For 6 crystals that contain scandium we ran PBE calculations in VASP 6.6.1. The table shows the resulting transverse speed of sound and elastic constant C12. The mean atomic mass does not come out of the calculations but follows from the chemical formula.

| crystal | structure | transverse speed of sound (km/s) | mean atomic mass (u) | C12 (GPa) |
|---|---|---|---|---|
| ScAsO4 | I4_1/amd | 3.98 | 30.6 | 52.2 |
| ScAl2InN4 | I-4 | 4.04 | 33.7 | 129.3 |
| ScGaInN3 | P-3m1 | 3.84 | 45.3 | 127.0 |
| ScAgS2 | R3m | 2.35 | 54.2 | 39.7 |
| ScSe | rock salt | 2.79 | 62.0 | 25.4 |
| Sc2AgAu | Heusler | 2.01 | 98.7 | 79.9 |

Among these crystals, ScAl2InN4 has the highest transverse speed of sound (4.04 km/s) and Sc2AgAu the lowest (2.01 km/s). Crystals with a higher mean atomic mass tend to have a lower transverse speed of sound, though not in every case. Compare ScAl2InN4 with ScAsO4: ScAl2InN4 has a higher mean atomic mass (33.7 u versus 30.6 u), and still its transverse speed of sound of 4.04 km/s is higher than the 3.98 km/s of ScAsO4.